## Summary of mean nearest-neighbour distance and density of states near the Fermi level for single layers

The following table contains calculated values of the mean nearest-neighbour distance and density of states near the Fermi level for 10 single layers. The calculations were performed in GPAW with PBE+D3(BJ).

\begin{tabular}{lrr}
\hline
crystal & mean nearest-neighbour distance (Å) & DOS within 0.2 eV of the Fermi level (states/eV per atom) \\
\hline
CuSnO2 & 2.02 & 0.236 \\
ZnAl2S4 & 2.27 & 0.176 \\
TiPdMoS6 & 2.39 & 0.229 \\
WS2 & 2.41 & 0.214 \\
Mo3SnS8 & 2.41 & 0.452 \\
NbWSn2S8 & 2.45 & 0.369 \\
Ta2SiS2 & 2.50 & 0.343 \\
TiBr3 & 2.55 & 0.750 \\
YScCl2 & 2.60 & 1.073 \\
YInCl2 & 2.74 & 0.961 \\
\hline
\end{tabular}

- The data indicate that mean nearest-neighbour distance and density of states near the Fermi level tend to increase together. A larger mean nearest-neighbour distance is mostly accompanied by a higher density of states near the Fermi level.
- The tendency is not followed by WS2 and CuSnO2. Here WS2 has the larger mean nearest-neighbour distance, 2.41 Å compared with 2.02 Å, while its density of states near the Fermi level of 0.214 states/eV per atom is lower than the value of 0.236 states/eV per atom for CuSnO2.
- Of the crystals in the table, YScCl2 has the highest density of states near the Fermi level, at 1.073 states/eV per atom, and ZnAl2S4 has the lowest, at 0.176 states/eV per atom.
- For the 6 crystals in the table that contain sulfur, the mean density of states near the Fermi level amounts to 0.297 states/eV per atom. The remaining crystals average 0.755 states/eV per atom.